For 6 iron-doped crystals we collect here the substitution energy and gap between filled and empty levels, obtained from calculations with r2SCAN in GPAW.

| crystal | crystal structure | defect | substitution energy (eV) | gap between filled and empty levels (eV) |
|---|---|---|---|---|
| Al2Ru | Fddd | Fe-doped, cell of 48 atoms | 1.866 | 0.15 |
| AlIn3N4 | P-43m | Fe-doped, cell of 32 atoms | 3.244 | 0.38 |
| GaAs | zinc blende | Fe-doped, cell of 32 atoms | 1.610 | 0.42 |
| Ge | P6_3/mmc | Fe-doped, cell of 48 atoms | 2.275 | 0.50 |
| AgGaS2 | I-42d | Fe-doped, cell of 32 atoms | 0.953 | 0.79 |
| MnF2 | P4_2/mnm | Fe-doped, cell of 24 atoms | 1.567 | 1.25 |

The gap between filled and empty levels and the substitution energy broadly run against each other: where the gap between filled and empty levels is larger, the substitution energy is usually lower. One exception is Fe-doped AlIn3N4: its gap between filled and empty levels of 0.38 eV is larger than that of Fe-doped Al2Ru (0.15 eV), but its substitution energy, 3.244 eV, is higher than the 1.866 eV of Fe-doped Al2Ru. The substitution energy is highest for Fe-doped AlIn3N4 (3.244 eV) and lowest for Fe-doped AgGaS2 (0.953 eV). The defects are neutral, and their energies refer to atoms exchanged with the pure elements.